Computed substitution energy, change in volume per atom and distance to the site's neighbours for a set of indium-doped crystals

The table below gives the substitution energy, change in volume per atom and distance to the site's neighbours for 9 indium-doped crystals. All values were obtained from PET-OMat-S calculations carried out in UPET 0.3.1.

| crystal | crystal structure | defect | substitution energy (eV) | change in volume (%) | mean distance to neighbours (Å) |
|---|---|---|---|---|---|
| Ba3LiN | P6_3/mmc | In-doped, cell of 30 atoms | -0.95 | -2.0 | 4.15 |
| Li2MgBi | P4/mmm | In-doped, cell of 32 atoms | 0.57 | -0.6 | 3.09 |
| Cu2AgSn | Pmn2_1 | In-doped, cell of 32 atoms | -0.05 | -0.4 | 2.86 |
| CdS | I4/mmm | In-doped, +3% biaxial strain in the (001) plane, cell of 32 atoms | -0.09 | 0.0 | 2.70 |
| Cu2GeS3 | Imm2 | In-doped, cell of 30 atoms | -0.58 | 1.3 | 2.50 |
| Zn2Al3 | Immm | In-doped, cell of 35 atoms | 0.58 | 2.0 | 2.95 |
| ZnSnAs2 | I-42d | In-doped, cell of 32 atoms | 0.24 | 2.1 | 2.67 |
| LaCu4Pd | R3m | In-doped, cell of 24 atoms | 1.51 | 2.4 | 2.89 |
| HfGeO4 | Cmmm | In-doped, cell of 24 atoms | 1.52 | 4.3 | 2.18 |

The largest distance to the site's neighbours in the table belongs to In-doped Ba3LiN (4.15 Å) and the smallest distance to the site's neighbours to In-doped HfGeO4 (2.18 Å). A larger change in volume per atom is, for most of the crystals, accompanied by a smaller distance to the site's neighbours. Comparing In-doped LaCu4Pd and In-doped Cu2GeS3 shows a deviation from this behaviour, since In-doped LaCu4Pd combines a larger change in volume per atom (2.4 % against 1.3 %) with a distance to the site's neighbours that is larger (2.89 Å against 2.50 Å). Each defect is neutral, and its energy is stated for atoms exchanged with the pure elements.